Computed lattice parameter a and density for a set of crystals of space group Pm-3m that contain nitrogen

For 13 crystals of space group Pm-3m that contain nitrogen, the lattice parameter a and density were computed with LDA. The program used was SIESTA. The table summarises the results. Only the mean atomic mass is not a calculated quantity here, as it follows from the formula.

| crystal | a (Å) | density (g/cm³) | mean atomic mass (u) |
|---|---|---|---|
| Hf3InN4 | 4.528 | 12.635 | 88.29 |
| Zr3HfN4 | 4.522 | 9.125 | 63.52 |
| Sc3InN4 | 4.493 | 5.597 | 38.21 |
| ScIn3N4 | 4.584 | 7.678 | 55.68 |
| Sr3SbN | 5.079 | 5.052 | 79.73 |
| Ti3AlN4 | 4.158 | 5.233 | 28.33 |
| Pb3SbN | 5.019 | 9.945 | 151.47 |
| TiAl3N4 | 4.081 | 4.516 | 23.11 |
| ZrIn3N4 | 4.649 | 8.126 | 61.46 |
| Sc3AgN | 4.337 | 5.225 | 51.35 |
| Sc3AlN | 4.337 | 3.581 | 35.17 |
| Ti3AlN | 4.060 | 4.582 | 36.92 |
| HfIn3N4 | 4.637 | 9.646 | 72.37 |

Broadly speaking, the lattice parameter a increases with the mean atomic mass in this set, so that a higher mean atomic mass generally means a larger lattice parameter a. Not every crystal fits this picture. For Hf3InN4 the mean atomic mass is 88.29 u, which is higher than the 61.46 u of ZrIn3N4, but for ZrIn3N4 the lattice parameter a is 4.649 Å, and that of Hf3InN4, 4.528 Å, is smaller. The lattice parameter a ranges from 4.060 Å for Ti3AlN to 5.079 Å for Sr3SbN.